**Crystals of space group R-3m that contain lithium: band gap and lattice parameter a**

Here you will find calculated values of the band gap and lattice parameter a for 7 crystals of space group R-3m that contain lithium. The calculations were done with HSE06 in VASP 6.6.1. The mean atomic mass in the table is not a result of the calculations. It follows directly from the chemical formula.

\begin{tabular}{lrrr}
\hline
crystal & band gap (eV) & a (Å) & mean atomic mass (u) \\
\hline
Li & 0.00 & 3.0910 & 6.9 \\
LiInSe2 & 1.67 & 3.9134 & 69.9 \\
Li4NF & 1.94 & 3.4313 & 10.1 \\
Li4BrN & 2.79 & 3.6959 & 20.3 \\
LiInS2 & 2.67 & 3.7382 & 46.5 \\
Li4IN & 2.67 & 3.8394 & 28.1 \\
LiN3 & 5.12 & 3.2915 & 12.2 \\
\hline
\end{tabular}

Crystals with a higher mean atomic mass mostly have a larger lattice parameter a as well, though not in every case. LiInS2 and Li4IN go against this tendency. The mean atomic mass of LiInS2 (46.5 u) is higher than that of Li4IN (28.1 u), yet its lattice parameter a (3.7382 Å) is smaller than the lattice parameter a of Li4IN (3.8394 Å). The lattice parameter a ranges from 3.0910 Å for Li to 3.9134 Å for LiInSe2.